The table lists the volume per atom and band gap of 9 crystals of space group R3 that contain oxygen, calculated with PBEsol in the unnamed plane-wave code.

```
crystal	volume per atom (Å³)	band gap (eV)
Ce2CdSnO6	14.914	0.689
Pt3TeO6	12.992	0.000
Y2Sc4O9	11.728	3.671
LuY3O6	14.055	4.317
Mg2CdHg3O6	15.088	0.000
Ti3AlO6	9.806	0.000
MnAlBi2O6	11.579	0.000
Y2AlGaO6	10.585	4.957
Lu4Y2O9	12.749	4.069
```

The volume per atom ranges from 9.806 Å³ for Ti3AlO6 to 15.088 Å³ for Mg2CdHg3O6. Sorting by volume per atom does not bring the band gap into any recognisable order for this set.

Band gaps calculated with PBEsol are usually smaller than measured ones.